For 19 crystals of space group Pmmm, mean nearest-neighbour distance and formation energy were calculated with PBE in SIESTA and are tabulated below. The column of mean atomic mass follows directly from each formula.

| crystal | mean atomic mass (u) | mean nearest-neighbour distance (Å) | formation energy (eV/atom) |
|---|---|---|---|
| CsNaCd8Bi6 | 144.32 | 3.140 | -0.05 |
| BaLaCd10 | 116.69 | 3.016 | -0.20 |
| BaLaAg10 | 112.91 | 2.895 | -0.06 |
| NiCu7Ag2Pt2 | 92.45 | 2.602 | 0.01 |
| MnFeNiPt | 91.14 | 2.631 | -0.17 |
| Cs2SnPbICl5 | 89.59 | 3.070 | -1.59 |
| Hf2TaVSi4 | 87.65 | 2.606 | -0.32 |
| Hf2TiTaSi4 | 87.27 | 2.638 | -0.41 |
| Hf2TiNbSi4 | 76.26 | 2.643 | -0.44 |
| Hf2TiVSi4 | 71.02 | 2.598 | -0.39 |
| Zr3HfSi4 | 70.56 | 2.735 | -0.55 |
| Hf2RuSiN4 | 67.77 | 2.091 | -0.93 |
| Ba2LaAg3O7 | 65.32 | 2.251 | -1.67 |
| AlNiCuMo | 61.29 | 2.629 | -0.05 |
| TiIr2RuO8 | 55.11 | 1.975 | -1.44 |
| TiIrO4 | 50.68 | 1.978 | -1.93 |
| TiWO4 | 49.28 | 1.979 | -2.52 |
| TaNbO4F2 | 46.98 | 1.970 | -2.86 |
| HfSi2SnO8 | 40.11 | 1.912 | -2.35 |

The mean nearest-neighbour distance ranges from 1.912 Å for HfSi2SnO8 to 3.140 Å for CsNaCd8Bi6. Where the mean nearest-neighbour distance is larger, the mean atomic mass is usually higher too. Counter to this, the mean atomic mass of Zr3HfSi4 (70.56 u) is lower than that of NiCu7Ag2Pt2 (92.45 u), although Zr3HfSi4 has the larger mean nearest-neighbour distance (2.735 Å against 2.602 Å). With only one element changing down its group, the mean nearest-neighbour distance goes up and down: Hf2TiVSi4 2.598 Å, Hf2TiNbSi4 2.643 Å, Hf2TiTaSi4 2.638 Å.